## Calculation results for crystals that contain silicon, band gaps

This table holds calculated band gaps for 14 crystals that contain silicon. The method was G0W0@PBE, run in VASP 6.6.1. All structures had first been relaxed with PBEsol. The mean atomic mass is not a calculated result. It follows from the formula.

```
crystal            mean atomic mass (u)  band gap (eV)
OsSi (P2_13)                     109.16            0.8
Si2Ge (I-4m2)                     42.93            1.0
HfSiC2 (P6_3mc)                   57.65            1.4
TiSi2C3 (P6_3mc)                  23.34            1.7
MgSiN2 (P3m1)                     20.10            3.2
SiPbO4 (I-4)                      49.88            3.6
SnSiO4 (I4_1/a)                   35.13            3.8
SnSiO4 (P2_12_12)                 35.13            4.5
SiGeO4 (P-42_1m)                  27.45            5.5
ZnSiO3 (R32)                      28.29            5.5
SnSiO4 (P-6m2)                    35.13            5.9
Si2N2O (Cmc2_1)                   20.04            7.1
MgSiO3 (R32)                      20.08            7.9
MgSiO3 (R3c)                      20.08            8.2
```

The mean atomic mass tends to fall as the band gap rises. It is mostly lower where the band gap is larger. Check SnSiO4 (P-6m2) and MgSiN2 for yourself. SnSiO4 (P-6m2) has the larger band gap (5.9 eV, against 3.2 eV for MgSiN2), yet its mean atomic mass (35.13 u) is higher than that of MgSiN2 (20.10 u). For MgSiO3 (R3c), the band gap is 8.2 eV. No other crystal here reaches that. At the other end stands OsSi, with 0.8 eV.